This table brings together the defect formation energy and maximum shift of a host atom of 13 point defects in crystals that contain thallium. The numbers come from calculations with PET-OMat-S in UPET.

```
crystal     crystal structure                                                                      defect  defect formation energy (eV)  max. shift of a host atom (Å)
TlBiS2                   R-3m  S interstitial, +1.5% biaxial strain in the (0001) plane, cell of 29 atoms                           1.0                            0.8
AlTlAsP                  P3m1                                           Tl interstitial, cell of 37 atoms                           2.1                            0.5
TlNi2S2                I4/mmm                                                Tl vacancy, cell of 24 atoms                           0.2                            0.2
ZrTlCuN2                P-4m2                                                Cu vacancy, cell of 39 atoms                          -0.1                            0.3
Tl2WCl6                 Fm-3m                                            H interstitial, cell of 37 atoms                           2.4                            0.0
TlNi2Se2               I4/mmm                                         Se-on-Ni antisite, cell of 25 atoms                           1.0                            0.9
Tl2Pt                  I4/mcm                                           Tl interstitial, cell of 25 atoms                           1.9                            2.9
AlTlNi6N2              P4/mmm                                                Al vacancy, cell of 39 atoms                           1.8                            0.1
Ti6AlTlN2               Fm-3m                                                Al vacancy, cell of 39 atoms                           2.8                            0.1
TlI                    I4/mmm     I interstitial, +1% biaxial strain in the (001) plane, cell of 33 atoms                           0.8                            0.7
Mg17Al6Tl6                 C2                  Tl vacancy (next to 1 Al, 9 Mg and 2 Tl), cell of 28 atoms                           0.1                            0.8
CsKTl2O2                  P-1                                                 K vacancy, cell of 35 atoms                           1.5                            0.3
InTlSb4                P6/mmm                                         In-on-Tl antisite, cell of 36 atoms                           0.1                            0.0
```

We see no clear connection between the defect formation energy and the maximum shift of a host atom across these crystals.

The defects are neutral, and their energies refer to atoms exchanged with the pure elements.